This table holds the Poisson's ratio, elastic constant C33, bulk modulus and elastic constant C11 of 11 crystals of four elements. All values were computed in tblite 0.8.0 at the GFN1-xTB level.

```
crystal      structure  Poisson's ratio  C33 (GPa)  bulk modulus (GPa)  C11 (GPa)
B3SbAs2N2         P3m1             0.38      223.1               133.1        254
MgGa4CdO8          R3m             0.35      145.2                98.5        161
AlGa3In2P6        P3m1             0.29      149.0                71.0        115
Al2GaIn3P6        P3m1             0.31      130.9                69.1        111
Al2Ga3As2P3        R3m             0.28      122.9                64.8        117
Al4Ga2As5P        P3m1             0.29      129.4                64.4        110
Al2In3As3P2        R3m             0.36       99.5                62.3         93
GaInAsP3          P3m1             0.39       91.8                61.6        105
AlGaInAs3         P3m1             0.36       97.0                60.2         93
NbW2MoS8          P3m1             0.33       88.5                58.3        167
NbWMo2S8          P3m1             0.32       89.7                56.2        155
```

Sorting by elastic constant C33 roughly sorts by bulk modulus as well, in the same direction. This does not hold for AlGa3In2P6 against MgGa4CdO8. With 149.0 GPa its elastic constant C33 is higher than the 145.2 GPa of MgGa4CdO8, but its bulk modulus is lower: 71.0 GPa compared with 98.5 GPa. Of the crystals in the table, B3SbAs2N2 has the highest elastic constant C33, 223.1 GPa, and NbW2MoS8 the lowest, 88.5 GPa.